**Crystals of space group Cmmm: formation energy, mean nearest-neighbour distance and density**

The table below lists formation energy, mean nearest-neighbour distance and density for 19 crystals of space group Cmmm, calculated with r2SCAN in the unnamed code.

| crystal | formation energy (eV/atom) | mean nearest-neighbour distance (Å) | density (g/cm³) |
|---|---|---|---|
| Cu3Rh | 0.030 | 2.57 | 10.01 |
| Al3Ag5 | -0.025 | 2.74 | 7.89 |
| TiMo3 | -0.061 | 2.71 | 8.86 |
| HfSi2SnO8 | -2.673 | 1.84 | 6.66 |
| Sc2TaNbO8 | -3.372 | 1.99 | 5.73 |
| TiSi2SnO8 | -2.621 | 1.83 | 5.13 |
| InWO4 | -1.993 | 1.98 | 8.34 |
| AlGaCu10Hg4 | 0.045 | 2.56 | 11.24 |
| Al14NiPt | -0.199 | 2.72 | 4.33 |
| BiVO4 | -1.756 | 1.94 | 7.04 |
| VMoGe4 | -0.088 | 2.65 | 8.19 |
| Al3Cu5 | -0.210 | 2.52 | 6.64 |
| ZrSiO4 | -3.072 | 1.85 | 4.93 |
| Al3Au5 | -0.240 | 2.72 | 13.47 |
| Mg2SnPbS4 | -0.964 | 2.79 | 4.72 |
| TiTa3 | 0.046 | 2.84 | 13.78 |
| LuAlB4 | -0.541 | 1.96 | 6.95 |
| NbCo2Mo | 0.123 | 2.64 | 9.64 |
| Mo4C3 | -0.064 | 2.15 | 8.93 |

There is a tendency for density and formation energy to go up together, with some exceptions. Compare HfSi2SnO8 and Al14NiPt: density 6.66 g/cm³ and 4.33 g/cm³, formation energy -2.673 eV/atom and -0.199 eV/atom. Here the crystal with the higher density has the lower formation energy, against the trend.